Calculated values of Fermi velocity, formation energy and mean nearest-neighbour distance are reported here for 6 crystals of two elements. They were obtained with Quantum ESPRESSO at the PBEsol level.

```
crystal  structure  mean Fermi velocity (×10⁵ m/s)  formation energy (eV/atom)  mean nearest-neighbour distance (Å)
NiSi     rock salt                           8.107                     −0.0190                                2.342
InNi          R-3m                           6.109                      0.0794                                2.645
NbIr        P4/mmm                           6.271                     −0.5320                                2.783
Ag3Au         R-3m                          13.338                     −0.0238                                2.860
HfTi3        P-6m2                           2.506                      0.0407                                2.863
BaSr          Cmmm                           3.284                     −0.0035                                4.135
```

The values of Fermi velocity span the interval between 2.506 ×10⁵ m/s, for HfTi3, and 13.338 ×10⁵ m/s, for Ag3Au. As a rule, though not in every case, the Fermi velocity is lower for crystals whose formation energy is higher. NiSi and NbIr depart from this trend: NiSi has the higher formation energy (−0.0190 eV/atom against −0.5320 eV/atom), yet its Fermi velocity is higher (8.107 ×10⁵ m/s against 6.271 ×10⁵ m/s).